The table lists 8 point defects in crystals that contain selenium with their outward shift of the neighbours, defect formation energy and gap between filled and empty levels. I calculated all values with PBEsol in GPAW 26.7.0.

```json
[
  {"crystal": "Ga2Se3", "crystal structure": "Cc", "defect": "Se vacancy (site 2 of 3), cell of 29 atoms", "mean outward shift of neighbours (Å)": -0.414, "defect formation energy (eV)": 0.444, "gap between filled and empty levels (eV)": 1.209},
  {"crystal": "SrSe", "crystal structure": "I4/mmm", "defect": "Se vacancy, +3% biaxial strain in the (001) plane, cell of 31 atoms", "mean outward shift of neighbours (Å)": 0.008, "defect formation energy (eV)": 0.448, "gap between filled and empty levels (eV)": 0.155},
  {"crystal": "HgCdSe2", "crystal structure": "P-4m2", "defect": "Hg-on-Cd antisite, cell of 32 atoms", "mean outward shift of neighbours (Å)": 0.025, "defect formation energy (eV)": 0.656, "gap between filled and empty levels (eV)": 0.000},
  {"crystal": "Bi2Sb2Te3Se3", "crystal structure": "–", "defect": "Se-on-Sb antisite (3-fold site), sheet, cell of 20 atoms", "mean outward shift of neighbours (Å)": 0.133, "defect formation energy (eV)": 1.236, "gap between filled and empty levels (eV)": 0.000},
  {"crystal": "Ge4TeSeS2", "crystal structure": "–", "defect": "Ge-on-Se antisite, sheet, cell of 32 atoms", "mean outward shift of neighbours (Å)": -0.121, "defect formation energy (eV)": 1.915, "gap between filled and empty levels (eV)": 0.000},
  {"crystal": "ZnHgSe2", "crystal structure": "R3m", "defect": "Zn vacancy, cell of 27 atoms", "mean outward shift of neighbours (Å)": -0.094, "defect formation energy (eV)": 2.641, "gap between filled and empty levels (eV)": 0.000},
  {"crystal": "Sn2SeS3", "crystal structure": "Imm2", "defect": "Sn vacancy (next to 5 S and 1 Se), cell of 23 atoms", "mean outward shift of neighbours (Å)": -0.367, "defect formation energy (eV)": 2.948, "gap between filled and empty levels (eV)": 0.041},
  {"crystal": "Zn4Te3Se", "crystal structure": "Amm2", "defect": "Te vacancy (site 2 of 2), cell of 31 atoms", "mean outward shift of neighbours (Å)": -0.240, "defect formation energy (eV)": 3.021, "gap between filled and empty levels (eV)": 0.862}
]
```

Where the gap between filled and empty levels is larger, the outward shift of the neighbours is usually smaller. The Se vacancy in SrSe and the Ge-on-Se antisite in Ge4TeSeS2 do not fit the tendency. With 0.155 eV against 0.000 eV, the Se vacancy in SrSe has the larger gap between filled and empty levels, while its outward shift of the neighbours of 0.008 Å is larger than the -0.121 Å of the Ge-on-Se antisite in Ge4TeSeS2.

The defects are neutral, and their energies are for atoms exchanged with the pure elements.